We ran PW91 calculations in SIESTA for 10 crystals of three elements. The table shows the resulting band gap and effective electron mass. The structures used here come from an earlier relaxation with PBEsol, which is another method.

```
crystal           band gap (eV)  electron mass (mₑ)
TaCuS3 (Pnma)              0.40               0.842
Ag3SbS3 (R3c)              0.50               0.436
AlGa2As3 (P3m1)            0.72               0.061
Ge3Sn3N8 (P-6)             0.80               0.167
ZrSi4C5 (R3m)              0.98               0.744
ScInN2 (R-3m)              1.89               0.685
Mg4CdS5 (I-4m2)            2.84               0.248
Mg4ZnO5 (I4/mmm)           2.89               0.337
KNaI2 (R-3m)               4.02               0.309
ZrHf3O8 (Cm)               4.20               0.619
```

Of all crystals in the table, ZrHf3O8 has the largest band gap (4.20 eV). TaCuS3 has the smallest band gap (0.40 eV). Plot band gap against effective electron mass for these crystals. The points show no clear pattern.